### Crystals of space group Cmc2_1: density and mean nearest-neighbour distance

We ran rigid-ion Morse calculations in LAMMPS 22 Jul 2025 on 11 crystals of space group Cmc2_1, and what you see in the table are the resulting density and mean nearest-neighbour distance.

| crystal | density (g/cm³) | mean nearest-neighbour distance (Å) |
|---|---|---|
| ZrSiO4 | 2.08 | 1.6778 |
| Li2SiO3 | 2.48 | 1.7063 |
| Li2GeO3 | 3.39 | 1.7864 |
| TiAl2O5 | 3.72 | 1.8037 |
| Sc2ZrSiO7 | 4.02 | 1.9024 |
| Li2SnO3 | 4.21 | 1.9264 |
| MgZrTiO5 | 3.97 | 1.9536 |
| MgZn2O3 | 4.77 | 1.9643 |
| Mg2ZnO3 | 3.76 | 1.9675 |
| Sc2TiO5 | 3.56 | 1.9676 |
| Mg3Zr2O7 | 4.38 | 2.0466 |

Now compare mean nearest-neighbour distance with density: crystals with a larger mean nearest-neighbour distance mostly have a higher density too. If you compare Sc2TiO5 with Sc2ZrSiO7, it goes against the trend. Sc2TiO5 has the larger mean nearest-neighbour distance (1.9676 Å against 1.9024 Å), and still its density (3.56 g/cm³) is lower than that of Sc2ZrSiO7 (4.02 g/cm³).